The following table brings together 10 point defects in crystals that contain scandium, with change in volume per atom and distance to the site's neighbours for each, as calculated with MACE-MPA-0+D3(BJ) in the program MACE.

```
crystal,crystal structure,defect,change in volume (%),mean distance to neighbours (Å)
ScAl2InN4,I-4,"Si-doped, −1% biaxial strain in the (001) plane, cell of 32 atoms",-2.655,1.8128
ScGaO3,R3c,"Si-doped, cell of 40 atoms",-1.844,1.8376
ScTaSi2O8,I-4m2,"Sb-doped, cell of 36 atoms",3.950,1.8658
ScGaN2,R-3m,"Al-doped, cell of 28 atoms",-0.782,2.0922
ScAlGa2N4,P-42m,"Y-doped, cell of 32 atoms",3.215,2.2155
Sc3InN4,I4/mmm,6.25% C,0.903,2.2721
Sc3AlGa2N6,P3m1,"Cd-doped, cell of 36 atoms",2.044,2.3051
ScAsTeSe2,R3m,"P-doped, cell of 35 atoms",-1.819,2.4289
Sc2InN3,P-3m1,"S-doped, cell of 24 atoms",4.152,2.4517
ScAl2GaO6,P-3m1,16.7% Cl,16.607,2.6149
```

- Of all the crystals listed, ScAl2GaO6 with 16.7% Cl has the largest distance to the site's neighbours, namely 2.6149 Å, and Si-doped ScAl2InN4 the smallest, namely 1.8128 Å.
- In most cases, the crystals with the larger distance to the site's neighbours are also the ones with the larger change in volume per atom.
- The trend does not always hold. P-doped ScAsTeSe2 has a larger distance to the site's neighbours than Sb-doped ScTaSi2O8 (2.4289 Å against 1.8658 Å), yet its change in volume per atom is smaller: -1.819 % compared with 3.950 %.